Below are maximum atomic spin moment and degree of spin polarisation near the Fermi level for 7 crystals that contain aluminium. The values were computed with MS2, using VASP 6.6.1. Before these calculations, all structures had been relaxed with PBEsol.

```
crystal    structure  max. spin moment of an atom (μB)  degree of spin polarisation (%)
CrAl8Mo         C2/m                               0.8                             5.76
AlCoNiPt        Pmmm                               1.6                            63.02
AlRuSb2O6       C2/m                               0.7                            65.23
Er3AlN         Pm-3m                               2.8                            78.00
Dy3AlN         Pm-3m                               4.7                            85.23
La2AlRuO6       I4/m                               0.7                            96.78
La2AlFeO6       I4/m                               0.8                           100.00
```

Degree of spin polarisation near the Fermi level and maximum atomic spin moment show no clear relation in this table.

Synthesizability is not addressed here. Some of the crystals are known only on paper.